The table below lists distance to the site's neighbours and substitution energy for 18 point defects in crystals that contain ruthenium, all calculated at the PET-MAD-S 1.6 level with UPET 0.3.1.

| crystal | crystal structure | defect | mean distance to neighbours (Å) | substitution energy (eV) |
|---|---|---|---|---|
| MgRuSn4 | I4/mcm | Cd-doped, cell of 24 atoms | 3.0002 | 0.893 |
| TaAlRu2 | P4/mmm | Ir-doped, cell of 32 atoms | 2.8594 | -0.272 |
| Al2Ru | I4/mmm | Cd-doped, cell of 48 atoms | 2.8439 | 1.735 |
| NbRu3 | Cu3Au type | Hf-doped, cell of 32 atoms | 2.7814 | -0.334 |
| Sr2TiRuO6 | P4/mmm | La-doped, cell of 40 atoms | 2.7203 | -1.943 |
| TiRu | CsCl type | Sc-doped, cell of 32 atoms | 2.7179 | 0.252 |
| PdRuSi4 | R-3m | As-doped, cell of 24 atoms | 2.7113 | 0.498 |
| Rh2Ru5 | C2/m | Ir-doped, cell of 35 atoms | 2.6895 | -0.153 |
| TaNbRu2 | P4/mmm | W-doped, cell of 32 atoms | 2.6815 | 1.126 |
| NbAlRu2 | Heusler | Ge-doped, cell of 32 atoms | 2.6690 | 1.122 |
| Ru | hcp | V-doped, cell of 36 atoms | 2.6683 | -0.761 |
| ZrRuP | Pnma | S-doped, cell of 24 atoms | 2.6248 | 0.660 |
| TiNbAl2Ru4 | R-3m | Mo-doped, cell of 32 atoms | 2.6181 | 1.141 |
| ThRu2Ge2 | I4/mmm | Sn-doped, cell of 25 atoms | 2.6119 | 1.066 |
| Ru2SiGe | P4/mmm | Al-doped, cell of 32 atoms | 2.6071 | -1.590 |
| LaRuSi | P4/nmm | Ge-doped, cell of 24 atoms | 2.5494 | 0.247 |
| NiRuSi4 | P4/mmm | Pd-doped, cell of 24 atoms | 2.4838 | 0.355 |
| RuO2 | P4_2/mnm | W-doped, cell of 24 atoms | 1.9257 | -3.177 |

As far as this table goes, knowing the distance to the site's neighbours says little about the substitution energy. With almost equal distances to the site's neighbours, 2.6248 Å for S-doped ZrRuP and 2.6071 Å for Al-doped Ru2SiGe, the two still differ in substitution energy: 0.660 eV against -1.590 eV.

Defect energies are given for neutral defects, with atoms exchanged with the pure elements.